# Maximum atomic spin moment, distance to the site's neighbours and maximum gap near the Fermi level across point defects in crystals that contain nitrogen

The numbers below are calculated, not measured. They give maximum atomic spin moment, distance to the site's neighbours and maximum gap near the Fermi level for 8 point defects in crystals that contain nitrogen, from LDA runs in GPAW 26.7.0.

| crystal | crystal structure | defect | max. spin moment of an atom (μB) | mean distance to neighbours (Å) | max. gap near the Fermi level (eV) |
|---|---|---|---|---|---|
| Si3N4 | I-43d | C-doped, cell of 28 atoms | 0.216 | 1.8118 | 2.517 |
| BN | – | Ge-doped, sheet, cell of 32 atoms | 0.182 | 1.8128 | 2.968 |
| AlBN2 | – | Zn-doped, sheet, cell of 32 atoms | 0.092 | 1.8509 | 3.348 |
| AlN | zinc blende | 12.5% Co | 2.511 | 1.9156 | 1.222 |
| Al3BN4 | P-43m | Co-doped, cell of 32 atoms | 2.483 | 1.9214 | 1.696 |
| MgGeN2 | Pna2_1 | C-doped, cell of 32 atoms | 0.221 | 2.0243 | 2.169 |
| Ge3N4 | P31c | Si-doped, cell of 28 atoms | 0.228 | 2.2955 | 1.101 |
| ScAlN2 | R3m | Si-doped, cell of 28 atoms | 0.200 | 2.4219 | 1.135 |

Si-doped ScAlN2 has the largest distance to the site's neighbours, at 2.4219 Å. C-doped Si3N4 has the smallest, at 1.8118 Å. If you sort by distance to the site's neighbours, the maximum gap near the Fermi level mostly drops as you go. A larger distance to the site's neighbours tends to mean a smaller maximum gap near the Fermi level. Compare Zn-doped AlBN2 with C-doped Si3N4. Zn-doped AlBN2 has a larger distance to the site's neighbours (1.8509 Å against 1.8118 Å). Its maximum gap near the Fermi level, though, is larger: 3.348 eV against 2.517 eV.